## Band gap, formation energy and density of states near the Fermi level for a set of crystals that contain tin

The band gap, formation energy and density of states near the Fermi level shown below were computed for 12 crystals that contain tin using PBE in Quantum ESPRESSO 7.5.

| crystal | band gap (eV) | formation energy (eV/atom) | DOS within 0.2 eV of the Fermi level (states/eV per atom) |
|---|---|---|---|
| ZnSn3S4 (R-3m) | 0.0 | -0.403 | 0.0 |
| Mg2Sn (antifluorite) | 0.0 | -0.192 | 0.1 |
| Si4GeSnC4 (Imm2) | 0.0 | 0.092 | 0.1 |
| Si3Sn2 (R3m) | 0.0 | 0.164 | 0.1 |
| CdSnP2 (R3m) | 0.0 | -0.048 | 0.1 |
| Cd3Pt3SnSb (Pm) | 0.0 | -0.269 | 0.3 |
| Ga3Pt2Sn (R3m) | 0.0 | -0.527 | 0.4 |
| Cu2SnSb (P-6m2) | 0.0 | -0.013 | 0.4 |
| In3CuSn (Cm) | 0.0 | 0.082 | 0.4 |
| SnC (rock salt) | 0.0 | 1.248 | 0.4 |
| Ni2AuSn (Heusler) | 0.0 | -0.098 | 0.6 |
| Ni3Au2Sn2 (C2/m) | 0.0 | -0.013 | 0.7 |

For these crystals, the density of states near the Fermi level and the formation energy appear to vary independently of one another. Among these crystals, SnC has the highest formation energy, at 1.248 eV/atom, while Ga3Pt2Sn has the lowest, at -0.527 eV/atom.